### Crystals of space group R3m that contain carbon: mean nearest-neighbour distance, density and formation energy

Using VASP 6.6.1, the mean nearest-neighbour distance, density and formation energy were calculated at the PBEsol level for 16 crystals of space group R3m that contain carbon, and the values are summarised in the following table. It should be borne in mind that the mean atomic mass is determined by the formula and not by the calculations.

```json
[
  {"crystal": "Ag2Sn2C3", "mean nearest-neighbour distance (Å)": 2.2153, "density (g/cm³)": 7.50, "mean atomic mass (u)": 69.88, "formation energy (eV/atom)": 1.1689},
  {"crystal": "W2Si3C5", "mean nearest-neighbour distance (Å)": 1.9247, "density (g/cm³)": 7.56, "mean atomic mass (u)": 51.20, "formation energy (eV/atom)": 0.1162},
  {"crystal": "TaSi6C7", "mean nearest-neighbour distance (Å)": 1.9048, "density (g/cm³)": 4.73, "mean atomic mass (u)": 30.97, "formation energy (eV/atom)": -0.1456},
  {"crystal": "Si6GeC7", "mean nearest-neighbour distance (Å)": 1.8914, "density (g/cm³)": 3.65, "mean atomic mass (u)": 23.23, "formation energy (eV/atom)": -0.1754},
  {"crystal": "VCrSiC", "mean nearest-neighbour distance (Å)": 2.1099, "density (g/cm³)": 5.50, "mean atomic mass (u)": 35.76, "formation energy (eV/atom)": -0.3657},
  {"crystal": "VWCN", "mean nearest-neighbour distance (Å)": 2.0570, "density (g/cm³)": 11.25, "mean atomic mass (u)": 65.20, "formation energy (eV/atom)": -0.4450},
  {"crystal": "HfMoSiC", "mean nearest-neighbour distance (Å)": 2.2768, "density (g/cm³)": 9.35, "mean atomic mass (u)": 78.63, "formation energy (eV/atom)": -0.4548},
  {"crystal": "TiMoC", "mean nearest-neighbour distance (Å)": 2.0898, "density (g/cm³)": 6.93, "mean atomic mass (u)": 51.94, "formation energy (eV/atom)": -0.4623},
  {"crystal": "NbVSiC", "mean nearest-neighbour distance (Å)": 2.2044, "density (g/cm³)": 6.05, "mean atomic mass (u)": 45.99, "formation energy (eV/atom)": -0.4749},
  {"crystal": "TiVMoC2", "mean nearest-neighbour distance (Å)": 2.0737, "density (g/cm³)": 6.66, "mean atomic mass (u)": 43.76, "formation energy (eV/atom)": -0.5442},
  {"crystal": "ZrNbMoC2", "mean nearest-neighbour distance (Å)": 2.1794, "density (g/cm³)": 7.79, "mean atomic mass (u)": 60.82, "formation energy (eV/atom)": -0.5642},
  {"crystal": "ZrTiWC2", "mean nearest-neighbour distance (Å)": 2.1494, "density (g/cm³)": 9.18, "mean atomic mass (u)": 69.39, "formation energy (eV/atom)": -0.6122},
  {"crystal": "Sc2Hf3BC4", "mean nearest-neighbour distance (Å)": 2.2944, "density (g/cm³)": 8.97, "mean atomic mass (u)": 68.42, "formation energy (eV/atom)": -0.6361},
  {"crystal": "Sc2CS", "mean nearest-neighbour distance (Å)": 2.2007, "density (g/cm³)": 2.86, "mean atomic mass (u)": 33.50, "formation energy (eV/atom)": -0.8485},
  {"crystal": "Zr2Hf2C3N", "mean nearest-neighbour distance (Å)": 2.2799, "density (g/cm³)": 9.96, "mean atomic mass (u)": 73.68, "formation energy (eV/atom)": -1.2662},
  {"crystal": "LaPrCF", "mean nearest-neighbour distance (Å)": 2.5510, "density (g/cm³)": 7.30, "mean atomic mass (u)": 77.71, "formation energy (eV/atom)": -1.4782}
]
```

The mean atomic mass and the density broadly increase together across the table. This tendency is not without exceptions. LaPrCF has a higher mean atomic mass than VWCN (77.71 u against 65.20 u), yet its density is lower (7.30 g/cm³ against 11.25 g/cm³). Its heavier atoms notwithstanding, LaPrCF is less dense than VWCN. This follows from the greater room each atom occupies in LaPrCF: 17.66 Å³, against 9.63 Å³. Whether all of these crystals can be prepared is not something the present calculations can decide, and several exist only on paper.